The following table holds the work function and density of states near the Fermi level of 10 films that contain zirconium. The values come from calculations in Quantum ESPRESSO with LDA. All calculations start from structures relaxed earlier with PBEsol.

```
crystal	crystal structure	film	work function (eV)	DOS within 0.2 eV of the Fermi level (states/eV per atom)
ZrSi2(110)	Cmcm	10.7 Å	3.4	0.4
ZrWC(11-20)	P3m1	7.8 Å	3.6	0.7
ZrN(10-10)	–	8 Å, Zr at the surface	3.6	0.4
Zr2HfN3(10-10)	–	8 Å, Hf at the surface	3.9	0.4
Zr3TaZnPt(100)	–	11 Å, Ta at the surface	3.9	1.2
ZrBeB(11-20)	–	8 Å, Be at the surface	4.0	0.5
ZrC(001)	–	9 Å, Zr at the surface	4.3	0.2
ZrRu(110)	CsCl type	9.1 Å	4.5	0.8
Zr5Be3Ga2B5(11-20)	–	8 Å, Ga at the surface	4.7	0.5
ZrB12(001)	Fm-3m	11.1 Å	5.5	0.2
```

In this set, the work function does not follow the density of states near the Fermi level in any clear way. Splitting the table gives 3 crystals that contain boron, with a mean work function of 4.7 eV. The other crystals average 3.9 eV.